## Lattice parameter c, Fermi velocity and mean nearest-neighbour distance for a set of crystals of the NiAs type

Calculations with rev-vdW-DF2 in VASP gave the lattice parameter c, Fermi velocity and mean nearest-neighbour distance of the 7 crystals of the NiAs type in this table.

| crystal | c (Å) | mean Fermi velocity (×10⁵ m/s) | mean nearest-neighbour distance (Å) |
|---|---|---|---|
| SnTe | 7.8855 | 5.981 | 3.207 |
| SnSe | 7.5344 | 6.081 | 3.034 |
| ScTe | 6.9465 | 2.906 | 2.934 |
| SnS | 7.2998 | 5.538 | 2.929 |
| ScS | 6.3782 | 3.993 | 2.615 |
| FeTe | 5.0324 | 3.046 | 2.591 |
| BS | 5.4288 | 10.464 | 2.220 |

At 3.207 Å, the mean nearest-neighbour distance of SnTe is the largest. At 2.220 Å, that of BS is the smallest. As a tendency, the mean nearest-neighbour distance is larger where the lattice parameter c is larger. SnS and ScTe go against it. Although the lattice parameter c of SnS (7.2998 Å) is larger than that of ScTe (6.9465 Å), its mean nearest-neighbour distance (2.929 Å) is smaller than the 2.934 Å of ScTe. The mean nearest-neighbour distance grows at every step along SnS 2.929 Å, SnSe 3.034 Å, SnTe 3.207 Å, where one element moves down its group.